### Computed Fermi velocity, lattice parameter a and maximum zone-centre phonon frequency without LO shift for a set of crystals with the fluorite structure

We begin with a table of 13 crystals with the fluorite structure. It shows the Fermi velocity, lattice parameter a and maximum zone-centre phonon frequency without LO shift of each crystal, calculated in SIESTA with PBEsol.

```
crystal  mean Fermi velocity (×10⁵ m/s)  a (Å)  max. phonon at Γ, no LO shift (cm⁻¹)
AuSb2                              11.2   6.82                                111.09
LaH2                                5.3   5.60                                975.82
LuH2                                7.3   4.96                               1234.16
AuSn2                               9.8   6.71                                117.49
TiH2                                2.0   4.38                               1313.22
TaH2                                5.5   4.50                               1333.91
YH2                                 6.4   5.15                               1125.90
ZrH2                                2.6   4.77                               1236.37
ScH2                                5.7   4.73                               1202.71
LuBr2                               3.6   6.79                                165.60
CoSi2                               7.5   5.33                                349.21
NbH2                                5.6   4.53                               1302.51
VH2                                 3.5   4.17                               1394.77
```

Broadly speaking, the maximum zone-centre phonon frequency without LO shift decreases as the Fermi velocity increases in this set, so that a higher Fermi velocity generally means a lower maximum zone-centre phonon frequency without LO shift. Not every crystal fits this picture. For LuH2 the Fermi velocity is 7.3 ×10⁵ m/s, which is higher than the 3.6 ×10⁵ m/s of LuBr2, but for LuBr2 the maximum zone-centre phonon frequency without LO shift is 165.60 cm⁻¹, and that of LuH2, 1234.16 cm⁻¹, is higher. A further exception concerns TaH2 and ZrH2: TaH2 has the higher Fermi velocity (5.5 ×10⁵ m/s against 2.6 ×10⁵ m/s), yet its maximum zone-centre phonon frequency without LO shift is higher than that of ZrH2 (1333.91 cm⁻¹ against 1236.37 cm⁻¹). Of the crystals in the table, AuSb2 has the highest Fermi velocity, 11.2 ×10⁵ m/s, and TiH2 has the lowest, 2.0 ×10⁵ m/s. If we separate the 9 crystals that contain hydrogen from the rest, we find an average Fermi velocity of 4.9 ×10⁵ m/s for this group and 8.0 ×10⁵ m/s for the remaining crystals.